Computed lattice parameter a and band gap for crystals of space group R3m that contain phosphorus

The table below lists the lattice parameter a and band gap of 6 crystals of space group R3m that contain phosphorus, all of which were calculated with AM05 in SIESTA.

```
crystal,a (Å),band gap (eV)
In5AsP4,4.219,0.30
ZnSiBiP,4.029,0.00
Al2GaInP4,3.950,1.22
Ga4SbAs2P3,3.929,0.00
Al5AsP4,3.917,1.26
Ga5AsP4,3.907,1.30
```

Within the table, In5AsP4 has the largest lattice parameter a, at 4.219 Å, while Ga5AsP4 has the smallest, at 3.907 Å. Crystals with a larger lattice parameter a tend to have a smaller band gap, although the trend is not strict. An exception to the trend appears when In5AsP4 is compared with Ga4SbAs2P3. The lattice parameter a of In5AsP4, 4.219 Å, is larger than that of Ga4SbAs2P3, 3.929 Å, and still its band gap is larger, 0.30 eV against 0.00 eV. Splitting the table into the 3 crystals that contain gallium and the rest, we obtain mean lattice parameter a values of 3.929 Å and 4.055 Å, respectively. For Ga4SbAs2P3 the lattice parameter a is 3.929 Å and for Al5AsP4 it is 3.917 Å, so the two hardly differ, yet the band gap amounts to 0.00 eV in the first case and 1.26 eV in the second. Along the series Al5AsP4 3.917 Å, Ga5AsP4 3.907 Å, In5AsP4 4.219 Å, in which a single element is replaced by the next heavier member of its group, the lattice parameter a does not change in one direction throughout. With AM05, calculated band gaps tend to come out smaller than the measured values.